The table below lists the band gap and Poisson's ratio of 11 crystals that contain nitrogen. All values were calculated with optB86b-vdW in VASP.

```json
[
  {"crystal": "In4PN3", "structure": "P-43m", "band gap (eV)": 0.0, "Poisson's ratio": 0.329},
  {"crystal": "InN", "structure": "rock salt", "band gap (eV)": 0.0, "Poisson's ratio": 0.254},
  {"crystal": "Al4PN3", "structure": "P-43m", "band gap (eV)": 0.0, "Poisson's ratio": 0.266},
  {"crystal": "CrN", "structure": "I4/mmm", "band gap (eV)": 0.0, "Poisson's ratio": 0.269},
  {"crystal": "YN", "structure": "rock salt", "band gap (eV)": 0.2, "Poisson's ratio": 0.198},
  {"crystal": "Sc2InN3", "structure": "P-3m1", "band gap (eV)": 1.0, "Poisson's ratio": 0.242},
  {"crystal": "ScAlN2", "structure": "P-4m2", "band gap (eV)": 2.1, "Poisson's ratio": 0.343},
  {"crystal": "ScN", "structure": "zinc blende", "band gap (eV)": 2.4, "Poisson's ratio": 0.365},
  {"crystal": "Sc3AlN4", "structure": "P-43m", "band gap (eV)": 2.5, "Poisson's ratio": 0.358},
  {"crystal": "ScAl3N4", "structure": "P-43m", "band gap (eV)": 3.3, "Poisson's ratio": 0.305},
  {"crystal": "AlN", "structure": "zinc blende", "band gap (eV)": 3.3, "Poisson's ratio": 0.246}
]
```

Within this set of crystals, band gap and Poisson's ratio showed no clear connection. At the top end, the Poisson's ratio of ScN was 0.365. At the bottom end was YN, with a Poisson's ratio of 0.198.